**Calculated minimum optical phonon frequency and volume per atom of crystals of space group I4/mmm**

This entry collects the minimum optical phonon frequency and volume per atom of 12 crystals of space group I4/mmm. The values are results of PET-MAD-S 1.6 calculations performed with UPET 0.3.1.

| crystal | min. optical phonon at Γ (cm⁻¹) | volume per atom (Å³) |
|---|---|---|
| Hf2N2O | 157 | 17.42 |
| NbW2 | 138 | 16.64 |
| ZrTi4N5 | 119 | 10.16 |
| SrFe2As2 | 111 | 17.97 |
| Rb2CaH4 | 62 | 21.18 |
| TaV6 | 58 | 14.23 |
| Mg4PbS5 | 58 | 19.89 |
| CsAgO | 33 | 27.13 |
| Cd2SnTe3 | 25 | 29.49 |
| ThCu2Ge2 | -38 | 17.41 |
| SrLi2Ta2Se7 | -85 | 22.88 |
| Sr2ZnH6 | -326 | 11.81 |

The highest minimum optical phonon frequency in the table belongs to Hf2N2O (157 cm⁻¹). The lowest is that of Sr2ZnH6 (-326 cm⁻¹). Comparison of the volume per atom with the minimum optical phonon frequency reveals no consistent tendency in either direction. Taking separately the 3 crystals that contain strontium, one obtains a mean minimum optical phonon frequency of -100 cm⁻¹. The remaining crystals give 68 cm⁻¹. By convention, an imaginary phonon frequency is reported in the table as a negative value. A structure that shows one is not stable in this form.